### Calculated maximum atomic spin moment, density and formation energy for crystals of space group P4/mmm

The table below lists the maximum atomic spin moment, density and formation energy of 10 crystals of space group P4/mmm, calculated with LDA in SIESTA 5.4.2.

```
crystal    max. spin moment of an atom (μB)  density (g/cm³)  formation energy (eV/atom)
Al2CoAg                                0.00             6.93                       -0.40
Mn6AlSnC2                              1.11             7.69                       -0.15
Mn6GaSnC2                              1.13             8.35                       -0.10
Mn2FeNi                                2.42             8.70                        0.16
Mn6InSnC2                              1.18             8.71                       -0.04
Fe2CoPd                                2.59             9.91                        0.09
Co2NiSn                                0.88            10.20                        0.06
Al2CoIr                                0.00            10.51                       -0.86
Mn2InAu                                3.31            11.30                        0.24
Mn6NiIr                                0.00            11.39                       -0.06
```

Ordering the crystals by formation energy shows that the maximum atomic spin moment mostly follows. Those with a higher formation energy usually have a larger maximum atomic spin moment. Against this tendency, Co2NiSn has a higher formation energy than Mn6GaSnC2 (0.06 eV/atom and -0.10 eV/atom) but a smaller maximum atomic spin moment (0.88 μB and 1.13 μB). The comparison between Mn6NiIr and Mn6AlSnC2 yields an additional exception, since Mn6NiIr combines the higher formation energy (-0.06 eV/atom versus -0.15 eV/atom) with a maximum atomic spin moment that is smaller than that of Mn6AlSnC2 (0.00 μB versus 1.11 μB). The maximum atomic spin moment increases monotonically in the series Mn6AlSnC2 1.11 μB, Mn6GaSnC2 1.13 μB, Mn6InSnC2 1.18 μB, where only one element changes, moving down a group. A comparison of group means shows that the 3 crystals that contain aluminium average 0.37 μB in maximum atomic spin moment, and the others 1.64 μB.